Below are calculated values of the density of states near the Fermi level, change in volume per atom and distance to the site's neighbours for 16 nitrogen-doped crystals. The method throughout was PBEsol, run in Quantum ESPRESSO 7.5.

<table>
<tr><th>crystal</th><th>crystal structure</th><th>defect</th><th>DOS within 0.4 eV of the Fermi level (states/eV per atom)</th><th>change in volume (%)</th><th>mean distance to neighbours (Å)</th></tr>
<tr><td>Li4RhH4</td><td>I4/m</td><td>N-doped, cell of 36 atoms</td><td>0.13</td><td>0.54</td><td>1.88</td></tr>
<tr><td>RuO2</td><td>P4_2/mnm</td><td>N-doped, cell of 24 atoms</td><td>0.67</td><td>0.35</td><td>1.88</td></tr>
<tr><td>NbSi2C3</td><td>P3m1</td><td>N-doped, cell of 24 atoms</td><td>0.37</td><td>-0.88</td><td>1.97</td></tr>
<tr><td>BaTi2As2O</td><td>P4/mmm</td><td>N-doped, cell of 24 atoms</td><td>0.59</td><td>-0.40</td><td>1.98</td></tr>
<tr><td>TaSiC2</td><td>P6_3mc</td><td>N-doped, cell of 32 atoms</td><td>0.39</td><td>-0.56</td><td>1.99</td></tr>
<tr><td>KNb4O5F</td><td>P4/mmm</td><td>N-doped, cell of 33 atoms</td><td>0.29</td><td>-0.10</td><td>2.04</td></tr>
<tr><td>Si5C</td><td>I-4m2</td><td>N-doped, cell of 30 atoms</td><td>0.14</td><td>-0.14</td><td>2.05</td></tr>
<tr><td>HfMoC</td><td>P31m</td><td>N-doped, cell of 27 atoms</td><td>0.49</td><td>-0.42</td><td>2.16</td></tr>
<tr><td>TiMoC2</td><td>R-3m</td><td>N-doped, cell of 28 atoms</td><td>0.34</td><td>-0.18</td><td>2.19</td></tr>
<tr><td>TiTa2C3</td><td>P-3m1</td><td>N-doped, cell of 24 atoms</td><td>0.33</td><td>-0.41</td><td>2.20</td></tr>
<tr><td>Ta2NbC3</td><td>I4/mmm</td><td>N-doped, cell of 30 atoms</td><td>0.33</td><td>-0.25</td><td>2.25</td></tr>
<tr><td>Tl2CO</td><td>P3m1</td><td>N-doped, cell of 36 atoms</td><td>0.20</td><td>-0.35</td><td>2.26</td></tr>
<tr><td>TaNbC2</td><td>R-3m</td><td>N-doped, cell of 28 atoms</td><td>0.33</td><td>-0.22</td><td>2.27</td></tr>
<tr><td>TaC</td><td>rock salt</td><td>N-doped, cell of 32 atoms</td><td>0.29</td><td>-0.19</td><td>2.28</td></tr>
<tr><td>Zr3NbC4</td><td>R-3m</td><td>N-doped, cell of 32 atoms</td><td>0.25</td><td>-0.41</td><td>2.32</td></tr>
<tr><td>LaO</td><td>rock salt</td><td>N-doped, cell of 32 atoms</td><td>0.44</td><td>0.55</td><td>2.54</td></tr>
</table>

In this table there is no clear relation between distance to the site's neighbours and density of states near the Fermi level. Splitting the table, the 3 crystals that contain silicon average 2.00 Å in distance to the site's neighbours, and the rest average 2.17 Å.